We calculated the lattice parameter a and density of 10 crystals with the rock-salt structure with BLYP in the unnamed code. The table gives the values.

\begin{tabular}{lrr}
\hline
crystal & a (Å) & density (g/cm³) \\
\hline
TaN & 4.471 & 14.5 \\
TaC & 4.524 & 13.8 \\
ZrS & 5.326 & 5.4 \\
MnSe & 5.518 & 5.3 \\
ScAs & 5.565 & 4.6 \\
NaCl & 5.761 & 2.0 \\
YSb & 6.309 & 5.6 \\
LaTe & 6.630 & 6.1 \\
LaBi & 6.792 & 7.4 \\
TlBr & 6.955 & 5.6 \\
\hline
\end{tabular}

The density ranged from 2.0 g/cm³ for NaCl to 14.5 g/cm³ for TaN, so these two crystals had the lowest and the highest density in the set. In this table, the density and the lattice parameter a showed no clear relation.